### Point defects in crystals that contain hafnium: distance to the site's neighbours and change in volume per atom

Using VASP with PBEsol, we calculated the distance to the site's neighbours and change in volume per atom of 12 point defects in crystals that contain hafnium. The table summarises these values.

\begin{tabular}{lrrrr}
\hline
crystal & crystal structure & defect & mean distance to neighbours (Å) & change in volume (\%) \\
\hline
HfIr3 & Cu3Au type & Mn-doped, cell of 32 atoms & 2.68 & -1.3 \\
ZrHfTi2O8 & Imm2 & Pd-doped, cell of 36 atoms & 2.01 & 0.2 \\
HfTaNbC3 & Imm2 & 16.7\% N & 2.28 & -0.6 \\
HfNb2CN2 & P-3m1 & O-doped, cell of 24 atoms & 2.37 & 0.4 \\
ZrHfO4 & P-4m2 & 25\% Ta, +1.2\% biaxial strain in the (001) plane & 1.97 & -1.0 \\
Ba2ZrHfO6 & P4/mmm & 8.33\% N & 2.15 & 1.0 \\
HfPtSi2 & Pmn2\_1 & Ge-doped, cell of 32 atoms & 2.70 & 0.6 \\
Hf2Al4C5 & R-3m & 20\% N & 2.30 & -1.6 \\
HfTi3C2N2 & P4/mmm & Mo-doped, cell of 32 atoms & 2.20 & 0.0 \\
ZrHfCN & R3m & Mo-doped, cell of 28 atoms & 2.27 & -1.1 \\
Hf2Ta2VC5 & R3m & 6.67\% N & 2.27 & -0.3 \\
Hf4N3 & R3m & 16.7\% B & 2.30 & 2.9 \\
\hline
\end{tabular}

In this table, the change in volume per atom and the distance to the site's neighbours show no clear relation to each other. Among these crystals, Ge-doped HfPtSi2 has the largest distance to the site's neighbours, at 2.70 Å, and ZrHfO4 with 25% Ta the smallest distance to the site's neighbours, at 1.97 Å. For the 3 crystals that contain oxygen, the mean distance to the site's neighbours comes to 2.04 Å. The remaining crystals average 2.37 Å.